**Worked example: volume per atom, formation energy and density of crystals of space group I-42d**

For 12 crystals of space group I-42d, the volume per atom, formation energy and density are given in the following table. The values were obtained from calculations with PET-MAD-S 1.6 in UPET 0.3.1. Unlike the other values, the mean atomic mass is not a calculated result. It is taken from the formula.

```json
[
  {"crystal": "GaAuSe2", "volume per atom (Å³)": 24.3, "formation energy (eV/atom)": -0.373, "mean atomic mass (u)": 106.2, "density (g/cm³)": 7.2},
  {"crystal": "La2CdSe4", "volume per atom (Å³)": 26.6, "formation energy (eV/atom)": -1.818, "mean atomic mass (u)": 100.9, "density (g/cm³)": 6.3},
  {"crystal": "TlAgS2", "volume per atom (Å³)": 25.7, "formation energy (eV/atom)": -0.257, "mean atomic mass (u)": 94.1, "density (g/cm³)": 6.1},
  {"crystal": "InAlN2", "volume per atom (Å³)": 12.7, "formation energy (eV/atom)": -0.853, "mean atomic mass (u)": 42.5, "density (g/cm³)": 5.5},
  {"crystal": "ZnSnAs2", "volume per atom (Å³)": 25.3, "formation energy (eV/atom)": -0.260, "mean atomic mass (u)": 83.5, "density (g/cm³)": 5.5},
  {"crystal": "La2CdS4", "volume per atom (Å³)": 23.9, "formation energy (eV/atom)": -1.979, "mean atomic mass (u)": 74.1, "density (g/cm³)": 5.2},
  {"crystal": "GeSiC2", "volume per atom (Å³)": 11.1, "formation energy (eV/atom)": -0.001, "mean atomic mass (u)": 31.2, "density (g/cm³)": 4.7},
  {"crystal": "CdGeP2", "volume per atom (Å³)": 22.5, "formation energy (eV/atom)": -0.167, "mean atomic mass (u)": 61.7, "density (g/cm³)": 4.6},
  {"crystal": "KGaTe2", "volume per atom (Å³)": 36.2, "formation energy (eV/atom)": -0.836, "mean atomic mass (u)": 91.0, "density (g/cm³)": 4.2},
  {"crystal": "CdSiP2", "volume per atom (Å³)": 21.2, "formation energy (eV/atom)": -0.282, "mean atomic mass (u)": 50.6, "density (g/cm³)": 4.0},
  {"crystal": "MgSiAs2", "volume per atom (Å³)": 23.5, "formation energy (eV/atom)": -0.410, "mean atomic mass (u)": 50.6, "density (g/cm³)": 3.6},
  {"crystal": "SiS2", "volume per atom (Å³)": 22.4, "formation energy (eV/atom)": -0.769, "mean atomic mass (u)": 30.7, "density (g/cm³)": 2.3}
]
```

- As a rule, crystals with a larger volume per atom are seen to have a higher mean atomic mass as well, although there are exceptions.
- An exception to this tendency is formed by KGaTe2 and GaAuSe2. The volume per atom of KGaTe2 is larger (36.2 Å³ against 24.3 Å³), yet its mean atomic mass (91.0 u) is lower than that of GaAuSe2 (106.2 u).
- Clearly different values of mean atomic mass are obtained for GaAuSe2 (106.2 u) and La2CdS4 (74.1 u), even though their volume per atom is nearly the same (24.3 Å³ and 23.9 Å³).
- Of all crystals in the table, KGaTe2 has the largest volume per atom, 36.2 Å³, while GeSiC2 has the smallest volume per atom, 11.1 Å³.